### Calculated formation energy and mean nearest-neighbour distance of crystals of space group P3m1

Here 16 crystals of space group P3m1 are compared by their formation energy and mean nearest-neighbour distance, each value calculated with PBEsol as implemented in VASP.

| crystal | formation energy (eV/atom) | mean nearest-neighbour distance (Å) |
|---|---|---|
| Fe6Si3Ge2Sn | -0.28 | 2.3795 |
| KAu3IN | 0.12 | 2.3910 |
| AlGa3Sb4N8 | -0.06 | 2.0274 |
| TiTa2MoC2 | -0.56 | 2.1426 |
| InTlN2 | 0.39 | 2.1874 |
| Al2InAs2P | -0.35 | 2.4570 |
| La5AlO9 | -3.24 | 2.2967 |
| Ga3In3Sb2N4 | -0.03 | 2.2398 |
| Si5PbC6 | 0.17 | 1.9032 |
| Ga3InB2N6 | -0.33 | 1.7758 |
| Cd8Te4Se3S | -0.45 | 2.6488 |
| FeNiSbI | 0.10 | 2.5661 |
| Si3Ge4Sn8Pb | 0.17 | 2.5866 |
| TaNbVC3 | -0.58 | 2.1556 |
| Si3Ge3C2 | 0.43 | 2.0913 |
| In3Cd5 | 0.04 | 3.1134 |

Within this table, formation energy and mean nearest-neighbour distance show no clear relation. At the top of the range stands Si3Ge3C2, with a formation energy of 0.43 eV/atom. At the bottom stands La5AlO9, with -3.24 eV/atom.